The table below gives calculated minimum direct gap, ionisation energy and electron affinity for 10 films that contain indium, obtained with PBE as implemented in CP2K. The calculations use structures previously relaxed with a different method, PBEsol.

| crystal | crystal structure | film | minimum direct gap (eV) | ionisation energy (eV) | electron affinity (eV) |
|---|---|---|---|---|---|
| Al2In3SbAs4(010) | Cm | 4.3 Å | 1.70 | 5.26 | 3.67 |
| GaIn2P3(100) | Imm2 | 4.0 Å | 1.93 | 5.55 | 3.72 |
| AlInAsP(11-20) | R3m | 6.1 Å | 0.64 | 5.43 | 4.89 |
| In3AsPN(11-20) | P3m1 | 8.0 Å | 0.68 | 5.16 | 4.48 |
| AlGaInP3(11-20) | P3m1 | 4.0 Å | 2.18 | 5.71 | 3.70 |
| AlGaInN3(010) | Cm | 8.1 Å | 1.28 | 5.36 | 4.23 |
| AlGaInAs3(010) | Imm2 | 8.2 Å | 1.23 | 4.88 | 3.86 |
| Y2ScInN4(11-20) | R-3m | 8.4 Å | 0.60 | 3.34 | 2.74 |
| GaIn3As2P2(010) | Cm | 8.3 Å | 1.23 | 5.15 | 3.92 |
| YIn2Cu3O6(010) | C2/m | 10.1 Å | 0.78 | 4.61 | 3.83 |

The largest minimum direct gap in the table belongs to AlGaInP3(11-20) (2.18 eV), and the smallest to Y2ScInN4(11-20) (0.60 eV). Crystals with a larger minimum direct gap generally also have a higher ionisation energy, although the pattern is not without exceptions.

One counter-example is AlGaInAs3(010), whose minimum direct gap of 1.23 eV is larger than the 0.64 eV of AlInAsP(11-20). Even so, its ionisation energy is lower, at 4.88 eV compared with 5.43 eV. The mean minimum direct gap is 1.57 eV for the 5 crystals that contain gallium and 0.88 eV for those that do not.